## Table of change in volume per atom and distance to the site's neighbours for point defects in crystals that contain magnesium

The table below lists the change in volume per atom and distance to the site's neighbours of 11 point defects in crystals that contain magnesium, all calculated with MACE-MPA-0+D3(BJ) in MACE 0.3.16.

| crystal | crystal structure | defect | change in volume (%) | mean distance to neighbours (Å) |
|---|---|---|---|---|
| MgZn5O6 | Cm | 8.33% N | -0.230 | 1.9252 |
| Mg4Si3SnN8 | C2 | Ga-doped, cell of 32 atoms | 1.894 | 1.9636 |
| MgZn7O8 | P3m1 | 12.5% N | 0.050 | 1.9909 |
| MgF2 | rutile | 12.5% O, −2.4% biaxial strain in the (001) plane | 0.996 | 2.0219 |
| MgCuO2 | P2_1/m | 6.25% N | 0.614 | 2.1083 |
| Mg2SiSnN4 | C2 | Bi-doped, cell of 32 atoms | 1.395 | 2.1974 |
| Mg2VO3 | Immm | S-doped, cell of 36 atoms | 3.720 | 2.3487 |
| Mg2CdO3 | C2/m | 5.56% P | 4.418 | 2.3811 |
| MgS | P6_3mc | As-doped, cell of 48 atoms | 1.096 | 2.5263 |
| MgZnCl4 | C2/m | In-doped, +1.6% biaxial strain in the (100) plane, cell of 36 atoms | 1.778 | 2.5650 |
| MgTe | wurtzite | 5.56% Ga | -1.315 | 2.7123 |

Of all the crystals here, MgTe with 5.56% Ga has the largest distance to the site's neighbours (2.7123 Å), while MgZn5O6 with 8.33% N has the smallest (1.9252 Å). For this set of crystals, the distance to the site's neighbours neither rises nor falls in any recognisable way with the change in volume per atom.